The table below lists the calculated formation energy, density of states near the Fermi level, density and lattice parameter a of 6 crystals of space group I-4m2 that contain nitrogen, obtained with PBE in the unnamed code.

| crystal | formation energy (eV/atom) | DOS within 0.2 eV of the Fermi level (states/eV per atom) | density (g/cm³) | a (Å) |
|---|---|---|---|---|
| Hf4CN2 | -1.239 | 0.58 | 13.0 | 4.57 |
| Ti2Mo2CN | -0.600 | 0.82 | 6.8 | 4.24 |
| RuWN | 0.156 | 0.75 | 13.8 | 4.17 |
| RuMoN | 0.081 | 0.82 | 9.8 | 4.15 |
| VRuN | -0.308 | 0.84 | 8.3 | 4.04 |
| In3AsN2 | 0.164 | 0.16 | 6.2 | 3.83 |

Lattice parameter a and formation energy tend to move in opposite directions here, a larger lattice parameter a mostly coming with a lower formation energy. Compare RuWN with VRuN. With 4.17 Å against 4.04 Å, RuWN has the larger lattice parameter a, and still its formation energy is higher: 0.156 eV/atom against -0.308 eV/atom. Reading down the column, Hf4CN2 has the largest lattice parameter a, 4.57 Å, and In3AsN2 the smallest, 3.83 Å.